We start from a table of 7 crystals of space group R-3m that contain bromine. The columns give the lattice parameter a and band gap, which were obtained from rev-vdW-DF2 calculations run in VASP 6.6.1.

```
crystal   a (Å)  band gap (eV)
CdBr2      4.01          2.553
BrN2O      2.98          0.000
PdBrCl     3.74          0.000
La2GeBr2   4.39          0.396
PbBr2      4.43          2.453
PdBr2      3.81          0.000
MnBr2      3.83          1.213
```

There is a clear tendency here: where the lattice parameter a is larger, the band gap is usually larger too. An exception appears with La2GeBr2 and CdBr2. Although La2GeBr2 has the larger lattice parameter a (4.39 Å against 4.01 Å), its band gap of 0.396 eV is smaller than the 2.553 eV of CdBr2.